Calculated volume per atom, minimum optical phonon frequency and density of crystals of space group I4/mcm

Listed below are 7 crystals of space group I4/mcm together with their volume per atom, minimum optical phonon frequency and density, as calculated with PBE in VASP.

\begin{tabular}{lrrr}
\hline
crystal & volume per atom (Å³) & min. optical phonon at Γ (cm⁻¹) & density (g/cm³) \\
\hline
CdPbSe2 & 25.927 & -43 & 7.65 \\
AlInO3 & 10.267 & -262 & 6.14 \\
SrHfO3 & 13.901 & -77 & 7.50 \\
AgAs2 & 20.020 & -73 & 7.13 \\
Na2Au & 25.669 & 65 & 5.24 \\
SrTiO3 & 12.227 & -132 & 4.98 \\
SrZrO3 & 14.207 & -88 & 5.30 \\
\hline
\end{tabular}

In this set, no crystal exceeds Na2Au in minimum optical phonon frequency (65 cm⁻¹), and none falls below AlInO3 (−262 cm⁻¹). On the whole, the volume per atom is larger in crystals whose minimum optical phonon frequency is higher, although not in every case. The tendency breaks down for SrHfO3 and SrZrO3: SrHfO3 has the higher minimum optical phonon frequency of the two (−77 cm⁻¹ against −88 cm⁻¹), yet its volume per atom (13.901 Å³) is smaller than that of SrZrO3 (14.207 Å³). The 4 crystals that contain oxygen have a mean minimum optical phonon frequency of −140 cm⁻¹, the others one of −17 cm⁻¹. A clear group trend appears in SrTiO3 −132 cm⁻¹, SrZrO3 −88 cm⁻¹, SrHfO3 −77 cm⁻¹, where the minimum optical phonon frequency increases step by step as one element moves down its group. Where the table lists a negative frequency, the mode is in fact imaginary. Such a mode indicates that the structure is not stable in this form.